### Poisson's ratio, density, mean nearest-neighbour distance and transverse speed of sound of crystals that contain zinc

The calculations used SevenNet-l3i5 in SevenNet 0.13.0 and cover 9 crystals that contain zinc. For each, the table gives the Poisson's ratio, density, mean nearest-neighbour distance and transverse speed of sound.

```
crystal	Poisson's ratio	density (g/cm³)	mean nearest-neighbour distance (Å)	transverse speed of sound (km/s)
Na6ZnAl2 (C2/m)	0.3344	1.713	2.95	1.973
ThZnSe3 (Cmcm)	0.3564	7.337	2.73	1.709
Zn13Cr (C2/m)	0.3785	7.171	2.58	1.715
Mg3ZnO4 (Cmmm)	0.2681	4.288	2.13	4.408
Mg4ZnCd2O7 (Cm)	0.2987	5.390	2.12	3.530
Mg4Zn2CdO7 (C2/m)	0.2954	5.128	2.10	3.774
Zn2CdSnO4 (P1)	0.3801	5.950	2.05	1.979
MgZn5Cd2O8 (Pm)	0.3763	5.445	2.02	2.426
MgZn2CdO4 (P3m1)	0.3629	5.118	2.02	2.595
```

Across the table, the Poisson's ratio spans from 0.2681 for Mg3ZnO4 up to 0.3801 for Zn2CdSnO4. The transverse speed of sound mostly decreases as the Poisson's ratio increases, so a higher Poisson's ratio usually means a lower transverse speed of sound. Zn2CdSnO4 and ThZnSe3 run against this tendency. Zn2CdSnO4 has the higher Poisson's ratio of the two (0.3801 against 0.3564), yet its transverse speed of sound is higher (1.979 km/s against 1.709 km/s). Averaged over the 5 crystals that contain magnesium, the Poisson's ratio is 0.3203, against 0.3624 for the rest.